### Table of densities of states near the Fermi level for crystals of space group P-3m1

We calculated the densities of states near the Fermi level of 11 crystals of space group P-3m1 with revTPSS, using VASP 6.6.1, and list them in the following table. The geometries come from a prior relaxation with r2SCAN. Unlike the calculated columns, the mean atomic mass comes from the formula.

<table>
<tr><th>crystal</th><th>mean atomic mass (u)</th><th>DOS within 0.2 eV of the Fermi level (states/eV per atom)</th></tr>
<tr><td>Fe3Co2Pd</td><td>65.3</td><td>1.1</td></tr>
<tr><td>Ti3MoGe2</td><td>64.1</td><td>0.7</td></tr>
<tr><td>Ti3MoSi2</td><td>49.3</td><td>0.7</td></tr>
<tr><td>BaCd2Sb2</td><td>121.1</td><td>0.0</td></tr>
<tr><td>Ti3Al2Mo</td><td>48.9</td><td>0.4</td></tr>
<tr><td>In2AgAu2</td><td>146.3</td><td>0.3</td></tr>
<tr><td>Bi2SbTe3</td><td>153.8</td><td>0.6</td></tr>
<tr><td>Li5In4</td><td>54.9</td><td>0.2</td></tr>
<tr><td>CaZn2Sb2</td><td>82.9</td><td>0.0</td></tr>
<tr><td>Bi2SbS3</td><td>106.0</td><td>0.5</td></tr>
<tr><td>Bi2SbSe3</td><td>129.4</td><td>0.6</td></tr>
</table>

The table shows no clear relation between mean atomic mass and density of states near the Fermi level.